### Maximum atomic spin moment and maximum gap near the Fermi level calculated for point defects in crystals that contain oxygen

In this example, 8 point defects in crystals that contain oxygen are compared. Their maximum atomic spin moment and maximum gap near the Fermi level were calculated with LDA, using SIESTA. For the relaxation of the crystal structures, which was done before these calculations, PBEsol had been used.

```
crystal   crystal structure                                                                 defect  max. spin moment of an atom (μB)  max. gap near the Fermi level (eV)
GeO2                 P3_121                                              B-doped, cell of 27 atoms                               0.2                                 3.0
Be3CdO4                  Pm                                             Ag-doped, cell of 32 atoms                               0.3                                 1.5
SnC3O8                   C2                                             Al-doped, cell of 24 atoms                               0.4                                 1.9
Al3GaO6                  R3                             Al vacancy (site 1 of 3), cell of 39 atoms                               0.4                                 4.5
PbTiO3                 P4mm                                                               12.5% Ga                               0.5                                 1.1
SnSiO4                 Cmmm  Si vacancy, +1.5% biaxial strain in the (010) plane, cell of 23 atoms                               0.5                                 1.7
BeO                P4_2/mnm                                                                6.25% N                               0.7                                 6.0
K2TaSbO6              Fm-3m                                far pair of N dopants, cell of 40 atoms                               0.7                                 1.4
```

A clear link between maximum gap near the Fermi level and maximum atomic spin moment is not apparent in this set of crystals.